This memo collects calculated band gap and effective electron mass for 8 crystals that contain germanium. The calculations were run with PBE+D3(BJ) in CP2K 2026.2. The crystal structures had been relaxed with PBEsol before these calculations were run. Unlike the other columns, the mean atomic mass comes from the formula alone, not from the calculations.

| crystal | structure | band gap (eV) | electron mass (mₑ) | mean atomic mass (u) |
|---|---|---|---|---|
| Mg3SiGe2N6 | P31c | 0.507 | 0.2 | 28 |
| Cs2Ge2I3Br3 | Cm | 0.514 | 0.1 | 103 |
| Ge3Sn3N8 | P-6 | 0.936 | 0.2 | 49 |
| SiGeSn2O8 | P2/m | 1.457 | 0.2 | 39 |
| Si4GePbN8 | Pm | 1.719 | 0.6 | 36 |
| SiGe5N8 | F-43m | 1.980 | 0.4 | 36 |
| Si2GeN4 | Cc | 3.477 | 0.5 | 26 |
| Si3Ge3N8 | Cc | 3.498 | 0.4 | 30 |

The effective electron mass ranges from 0.1 mₑ for Cs2Ge2I3Br3 to 0.6 mₑ for Si4GePbN8. The band gap and the effective electron mass mostly move in the same direction. A crystal with a larger band gap usually also has a larger effective electron mass. Compare Si3Ge3N8 and Si4GePbN8: the band gap is larger for Si3Ge3N8 (3.498 eV as opposed to 1.719 eV), yet the effective electron mass of Si3Ge3N8 is smaller, at 0.4 mₑ against 0.6 mₑ.